The table lists 9 point defects in crystals that contain ruthenium. For each, it gives the density of states near the Fermi level and change in volume per atom. The values were calculated with r2SCAN in VASP 6.6.1.

```
crystal     crystal structure                      defect  DOS within 0.4 eV of the Fermi level (states/eV per atom)  change in volume (%)
Ti5NbRu6               I4/mmm                      10% Hf                                                       0.48                 1.226
Ba3ZnRu2O9              P-3m1  Re-doped, cell of 30 atoms                                                       0.49                 0.930
RuO2                   rutile                      25% Bi                                                       0.61                10.214
PtRu3                    Pmm2                      25% Zn                                                       0.98                -0.666
RhRu                    P-3m1                      25% Pt                                                       1.17                 1.546
Ta2NbRu3               P4/mmm  Mn-doped, cell of 24 atoms                                                       0.87                -1.772
YRu3B2                 P6/mmm                     8.33% P                                                       0.59                 1.643
Al4CoNiRu2               Cmmm                    12.5% Ir                                                       0.40                 0.095
TiNbAl2Ru4             P4/mmm  Ga-doped, cell of 32 atoms                                                       0.60                 0.054
```

No clear pattern connected change in volume per atom with density of states near the Fermi level among these crystals. The largest change in volume per atom belonged to RuO2 with 25% Bi. It came to 10.214 %. The smallest belonged to Mn-doped Ta2NbRu3, at -1.772 %.